# Table of density, band gap and volume per atom for crystals that contain potassium

The data set covers 19 crystals that contain potassium. Their density, band gap and volume per atom are computed values, from PBEsol calculations run in GPAW 26.7.0.

| crystal | density (g/cm³) | band gap (eV) | volume per atom (Å³) |
|---|---|---|---|
| K2Hg2SbAs (P-6m2) | 5.902 | 0.0 | 31.7 |
| KAuO2 (Cmcm) | 5.784 | 1.4 | 19.2 |
| KNaNb2O6 (Pmm2) | 4.545 | 2.1 | 12.6 |
| KCu3O2 (R-3m) | 4.434 | 1.3 | 16.3 |
| K2CuPbBr6 (Fm-3m) | 4.370 | 0.0 | 31.5 |
| K3BiO3 (P2_13) | 4.276 | 3.3 | 20.8 |
| KGeI3 (cubic perovskite) | 4.164 | 0.2 | 39.3 |
| K2Be2BiAs (P-6m2) | 4.109 | 0.2 | 25.6 |
| K2TlSbBr6 (Fm-3m) | 3.772 | 0.6 | 38.9 |
| K2Ge2I3Br3 (Cm) | 3.738 | 0.6 | 37.5 |
| K2MgNiF6 (P4/mmm) | 3.583 | 0.8 | 12.8 |
| KGaTeS (R3m) | 3.292 | 0.6 | 33.9 |
| K4Mg4Sb3As (I4mm) | 3.209 | 1.2 | 29.9 |
| RbKGa2H8 (Cmmm) | 3.115 | 0.0 | 12.1 |
| K2SrNiN6O12 (Fm-3) | 2.957 | 1.1 | 12.8 |
| K2MgC2O6 (R-3m) | 2.806 | 4.1 | 12.0 |
| K3TeH (Pm-3m) | 2.772 | 3.0 | 29.5 |
| K2NaSb (P6_3mc) | 2.453 | 0.4 | 37.7 |
| K4SnP2 (R-3m) | 2.245 | 0.0 | 35.6 |

- Across the set, density ranges from 2.245 g/cm³ for K4SnP2 to 5.902 g/cm³ for K2Hg2SbAs.
- No consistent link between density and volume per atom is apparent in these data.
- Mean atomic mass and volume per atom fix the density between them: the first divided by the second, in u and Å³, then multiplied by 1.6605 for g/cm³.
- KGeI3 (4.164 g/cm³) and K2Be2BiAs (4.109 g/cm³) are almost matched in density, yet their volume per atom differs noticeably, at 39.3 Å³ and 25.6 Å³ respectively.